For this report, 14 point defects in crystals that contain chromium were studied. Their density of states near the Fermi level and maximum atomic spin moment, as calculated with r2SCAN in the unnamed plane-wave code, are shown in the table. Before these calculations, the crystal structures were relaxed with PBE, which is another method.

\begin{tabular}{lrrrr}
\hline
crystal & crystal structure & defect & DOS within 0.4 eV of the Fermi level (states/eV per atom) & max. spin moment of an atom (μB) \\
\hline
CrMo7N8 & Cm & F-doped, cell of 32 atoms & 0.36 & 1.929 \\
Ti3Cr2N5 & R-3m & 20\% C & 0.25 & 2.346 \\
NbCrW2P2 & P4mm & Mn-doped, cell of 24 atoms & 0.49 & 2.281 \\
HfTaCr4N6 & P3m1 & Hf-on-Ta antisite, cell of 48 atoms & 0.36 & 2.080 \\
CrMo3N4 & P-3m1 & N interstitial, cell of 33 atoms & 0.39 & 2.272 \\
CrNiAs & P-62m & Ga-doped, cell of 27 atoms & 0.42 & 3.289 \\
Zr2CrB2 & P4/mbm & Hf-doped, cell of 30 atoms & 0.57 & 1.964 \\
CrMoCN & P3m1 & Sb-doped, cell of 36 atoms & 0.49 & 1.742 \\
CrNiTe2 & P-3m1 & 16.7\% Sb & 0.68 & 3.312 \\
Ti4CrFe2Ni & R3m & Cr-on-Ni antisite, cell of 32 atoms & 0.74 & 1.858 \\
Cr3MoO8 & Pm & 12.5\% N & 0.23 & 2.141 \\
TaCrMoC3 & P3m1 & 25\% V, +1\% biaxial strain in the (0001) plane & 0.40 & 2.041 \\
ZrHfCrN3 & P3m1 & Cr-on-Zr antisite, cell of 36 atoms & 0.30 & 2.657 \\
LaCrSb3 & Pbcm & 25\% V & 0.44 & 3.146 \\
\hline
\end{tabular}

- The highest density of states near the Fermi level is found for the Cr-on-Ni antisite in Ti4CrFe2Ni and the lowest for Cr3MoO8 with 12.5% N, with values of 0.74 states/eV per atom and 0.23 states/eV per atom.
- Comparing the density of states near the Fermi level with the maximum atomic spin moment does not show a clear pattern in this table.
- The mean density of states near the Fermi level is 0.61 states/eV per atom for the 3 crystals that contain nickel and 0.39 states/eV per atom for the others.